**Point defects in crystals that contain gallium: calculated distance to the site's neighbours and change in volume per atom**

For 13 point defects in crystals that contain gallium we collect here the distance to the site's neighbours and change in volume per atom, obtained from calculations with MACE-MPA-0 in MACE.

| crystal | crystal structure | defect | mean distance to neighbours (Å) | change in volume (%) |
|---|---|---|---|---|
| Ga3In2As5 | Cm | 25% Ge | 2.54 | −1.7 |
| AlGa3In2Sb6 | P3m1 | S-doped, cell of 36 atoms | 2.59 | −1.2 |
| GaIn5As3N3 | P31m | 6.67% Ge | 2.50 | 0.2 |
| AlGa4InN6 | P3m1 | O-doped, cell of 48 atoms | 2.06 | 0.5 |
| Ga5InN6 | P3m1 | O-doped, cell of 36 atoms | 2.08 | 0.7 |
| GaInSbN | R3m | Cd-doped, cell of 28 atoms | 2.19 | 0.7 |
| GaB4P5 | Cm | Se-doped, cell of 30 atoms | 2.14 | 1.9 |
| GaInSbAs | R3m | 25% Se | 2.76 | 2.0 |
| Sc3Ga2InN6 | P3m1 | S-doped, cell of 48 atoms | 2.39 | 2.4 |
| Al2Ga2SiO8 | Cm | Zn-doped, cell of 26 atoms | 2.09 | 2.8 |
| YScGaN3 | P3m1 | S-doped, −3% biaxial strain in the (0001) plane, cell of 24 atoms | 2.44 | 3.2 |
| AlGa3As2P2 | Pmm2 | 16.7% Cd | 2.61 | 3.4 |
| Ga2InCuO4 | P-6m2 | Hg-doped, cell of 32 atoms | 2.29 | 4.1 |

The distance to the site's neighbours spans a range from 2.06 Å for O-doped AlGa4InN6 to 2.76 Å for GaInSbAs with 25% Se. In this table, the distance to the site's neighbours and the change in volume per atom show no clear relation to each other.